Computed formation energy, mean nearest-neighbour distance and density in crystals of three elements

Below are 8 crystals of three elements. Their formation energy, mean nearest-neighbour distance and density come from PBE calculations run in VASP 6.6.1. The mean atomic mass is not a calculated result. It follows directly from the formula.

```
crystal   structure  formation energy (eV/atom)  mean nearest-neighbour distance (Å)  mean atomic mass (u)  density (g/cm³)
MnFe2Co2       C2/m                        0.02                               2.4551                  56.9             8.10
Ga2PN        Pmc2_1                       −0.28                               2.0937                  46.1             4.82
Ga8As7P          Pm                       −0.35                               2.4612                  69.6             4.95
Sr4SO3        Pm-3m                       −2.39                               2.7449                  53.8             4.32
PdMoSi2      P4/mmm                       −0.27                               2.6122                  64.6             7.56
Ba4BiSb        Cmcm                       −0.82                               3.6070                 146.7             5.36
SrSnPb2      P4/mmm                       −0.36                               3.5267                 155.2             8.25
Ti2SiGe        Pmmm                       −0.48                               2.6342                  49.1             5.28
```

Of the crystals in the table, MnFe2Co2 has the highest formation energy, 0.02 eV/atom, and Sr4SO3 the lowest, −2.39 eV/atom. On the whole, the formation energy falls as the mean nearest-neighbour distance rises: where the mean nearest-neighbour distance is larger, the formation energy tends to be lower. This does not hold for MnFe2Co2 against Ga2PN. With 2.4551 Å its mean nearest-neighbour distance is larger than the 2.0937 Å of Ga2PN, but its formation energy is higher: 0.02 eV/atom compared with −0.28 eV/atom.